This table summarises the formation energy and band gap of 13 crystals that contain indium. The values are not measured but were calculated with r2SCAN in VASP 6.6.1.

```
crystal       structure  formation energy (eV/atom)  band gap (eV)
ScAl2In2N5        I-4m2                     -0.9997          1.514
ScIn2BN4           P3m1                     -0.4187          0.949
AlIn2Sb3             Pm                     -0.2395          0.589
In3BN4             P3m1                      0.0727          0.404
Th3In5             Cmcm                     -0.4970          0.000
AlIn2Bi3           P3m1                     -0.0432          0.000
In5Sb2P3            R3m                     -0.2605          0.000
In3AsPN            P3m1                     -0.1171          0.000
GaIn2Sb2As        I-4m2                     -0.2694          0.000
In3Ni2Cu3Pd4       P3m1                     -0.2140          0.000
Ga2InBi2Sb         P3m1                     -0.0945          0.000
Ti2InN         P6_3/mmc                     -1.2270          0.000
In2Au2SnSb          R3m                     -0.1411          0.000
```

Comparing the formation energy with the band gap across the table reveals no consistent pattern. At the extremes of the table are In3BN4, whose formation energy of 0.0727 eV/atom is the highest formation energy listed, and Ti2InN, whose formation energy of -1.2270 eV/atom is the lowest formation energy.